### Crystals of two elements: transverse speed of sound, band gap and elastic constant C12

Listed below are transverse speed of sound, band gap and elastic constant C12 of 16 crystals of two elements. All values were calculated with r2SCAN+D3(BJ) using GPAW.

```
crystal               transverse speed of sound (km/s)  band gap (eV)  C12 (GPa)
AgCl (rock salt)                                 1.211          1.430         42
Rb2Te (antifluorite)                             1.290          2.336         10
HgTe (zinc blende)                               1.321          0.000         37
CsCl (rock salt)                                 1.373          5.557          4
Rb2Se (antifluorite)                             1.415          2.241         11
HgTe (rock salt)                                 1.441          0.000         39
CsCl (CsCl type)                                 1.757          5.883         11
CdS (wurtzite)                                   1.845          1.638         55
SiSe2 (I-42d)                                    2.136          2.746          0
KH (rock salt)                                   2.772          3.898          5
Mg2Sn (antifluorite)                             3.143          0.256         28
Li2Se (antifluorite)                             3.161          3.455         19
AlAs (wurtzite)                                  3.418          2.126         54
Li3As (Fm-3m)                                    3.675          1.664         32
SrB6 (Pm-3m)                                     5.928          0.000         13
CaB6 (Pm-3m)                                     6.134          0.000          6
```

The table shows no clear tendency connecting band gap with transverse speed of sound. The highest transverse speed of sound is that of CaB6, at 6.134 km/s, and the lowest is that of AgCl, at 1.211 km/s.